# Results for crystals with the half-Heusler structure that contain arsenic: elastic constant C44 and transverse speed of sound

The table below lists the elastic constant C44 and transverse speed of sound of 8 crystals with the half-Heusler structure that contain arsenic, as calculated with PET-OMAD-S in UPET 0.3.1.

\begin{tabular}{lrr}
\hline
crystal & C44 (GPa) & transverse speed of sound (km/s) \\
\hline
NaSrAs & 14 & 2.182 \\
CaAuAs & 16 & 1.440 \\
LiCdAs & 32 & 2.292 \\
LiMgAs & 35 & 3.347 \\
MgNiAs & 45 & 2.778 \\
LiZnAs & 47 & 2.935 \\
NbFeAs & 75 & 3.130 \\
ZrCoAs & 76 & 3.214 \\
\hline
\end{tabular}

The highest transverse speed of sound in the table belongs to LiMgAs (3.347 km/s). The lowest belongs to CaAuAs (1.440 km/s). As a rule, though not without exceptions, the crystals with the higher transverse speed of sound are also those with the higher elastic constant C44. This does not hold for LiMgAs and LiZnAs. The transverse speed of sound is 3.347 km/s for LiMgAs and 2.935 km/s for LiZnAs, whereas the elastic constant C44 is 35 GPa for LiMgAs and 47 GPa for LiZnAs, so that the elastic constant C44 of LiMgAs is lower.